Table of mean nearest-neighbour distance and density of states near the Fermi level for crystals of space group P-6m2 that contain cadmium

This table covers 8 crystals of space group P-6m2 that contain cadmium. For each of them it gives the mean nearest-neighbour distance and density of states near the Fermi level. The values come from PBEsol calculations run in GPAW 26.7.0.

| crystal | mean nearest-neighbour distance (Å) | DOS within 0.2 eV of the Fermi level (states/eV per atom) |
|---|---|---|
| ZnCdAsCl | 2.6255 | 0.237 |
| LiCd7 | 2.9750 | 0.272 |
| Cd4CuAs3 | 2.7268 | 0.321 |
| Li2CdSi | 2.4534 | 0.474 |
| Li2CdGe | 2.4934 | 0.474 |
| Ti4AlCdC2 | 2.3054 | 0.520 |
| CdNi4Ge | 2.4007 | 0.660 |
| Mn3Cd2Fe3 | 2.4210 | 1.262 |

The mean nearest-neighbour distance ranges from 2.3054 Å for Ti4AlCdC2 to 2.9750 Å for LiCd7. The mean nearest-neighbour distance and the density of states near the Fermi level tend to move in opposite directions. This holds for most entries. An exception appears with Mn3Cd2Fe3 and Ti4AlCdC2. With 2.4210 Å, Mn3Cd2Fe3 has the larger mean nearest-neighbour distance, while Ti4AlCdC2 has 2.3054 Å. The density of states near the Fermi level of Mn3Cd2Fe3, 1.262 states/eV per atom, is higher than the 0.520 states/eV per atom of Ti4AlCdC2. A similar mean nearest-neighbour distance does not imply a similar density of states near the Fermi level. CdNi4Ge has 2.4007 Å and Mn3Cd2Fe3 has 2.4210 Å. The densities of states near the Fermi level are 0.660 states/eV per atom and 1.262 states/eV per atom.